Calculated electron affinity, minimum direct gap and ionisation energy for films that contain tin

Here, 20 films that contain tin are listed with their electron affinity, minimum direct gap and ionisation energy. Each value was computed with LDA in VASP 6.6.1. These calculations start from structures that had already been relaxed with PBE.

| crystal | crystal structure | film | electron affinity (eV) | minimum direct gap (eV) | ionisation energy (eV) |
|---|---|---|---|---|---|
| GeSnO4(010) | Cmmm | 10.0 Å | 6.7 | 0.821 | 7.512 |
| SnO2(100) | I-4 | 10.0 Å | 6.5 | 1.733 | 8.266 |
| SnSiO4(110) | C222_1 | 15.8 Å | 6.2 | 2.566 | 8.580 |
| Sn3N4(0001) | P6_3/m | 6.9 Å | 5.9 | 0.203 | 6.115 |
| MgSnO3(11-20) | R-3 | 10.7 Å | 5.9 | 1.180 | 7.079 |
| ZnSnO3(0001) | R-3 | 19.1 Å | 5.8 | 1.536 | 7.260 |
| Cs2SnI6(111) | Fm-3m | 7.0 Å | 5.4 | 0.594 | 5.976 |
| Rb2SnBr6(111) | Fm-3m | 6.4 Å | 5.0 | 1.589 | 6.626 |
| Sn2SeS(100) | Pmn2_1 | 6.2 Å | 4.6 | 0.937 | 5.384 |
| SnS(110) | Pnma | 9.5 Å | 4.5 | 0.933 | 5.424 |
| Ge2SnTe3(010) | Cm | 8.6 Å | 4.3 | 0.777 | 4.959 |
| Ge4SnTe4S(010) | Cm | 4.2 Å | 4.2 | 0.919 | 5.010 |
| GeSnS2(010) | Cm | 7.9 Å | 4.0 | 1.173 | 4.997 |
| PbSnS2(110) | Pmc2_1 | 14.8 Å | 3.9 | 1.140 | 5.039 |
| Si3Sn(11-20) | R3m | 10.2 Å, H-capped | 3.8 | 0.931 | 4.728 |
| Si4GeSn(010) | Imm2 | 6.1 Å, H-capped | 3.7 | 1.003 | 4.727 |
| SiGeSn(010) | Cm | 8.4 Å, H-capped | 3.7 | 1.196 | 4.771 |
| SnPb4S5(100) | I4/mmm | 8.5 Å | 3.7 | 1.140 | 4.774 |
| GeSn3(11-20) | P3m1 | 4.5 Å, H-capped | 3.4 | 2.174 | 5.458 |
| Ba2Sn(010) | Pnma | 11.4 Å | 2.5 | 0.182 | 2.656 |

Among these crystals, the electron affinity is largest for GeSnO4(010), with 6.7 eV. It is smallest for Ba2Sn(010), with 2.5 eV. Crystals with a higher ionisation energy tend to have a larger electron affinity as well. This is a general trend and not a strict rule.

The trend does not hold for GeSn3(11-20) and Ge2SnTe3(010). GeSn3(11-20) has an ionisation energy of 5.458 eV, while Ge2SnTe3(010) has 4.959 eV. However, GeSn3(11-20) has an electron affinity of 3.4 eV, which is smaller than the 4.3 eV of Ge2SnTe3(010). A mean electron affinity of 6.2 eV is found for the 5 crystals that contain oxygen. The remaining crystals give a mean of 4.2 eV.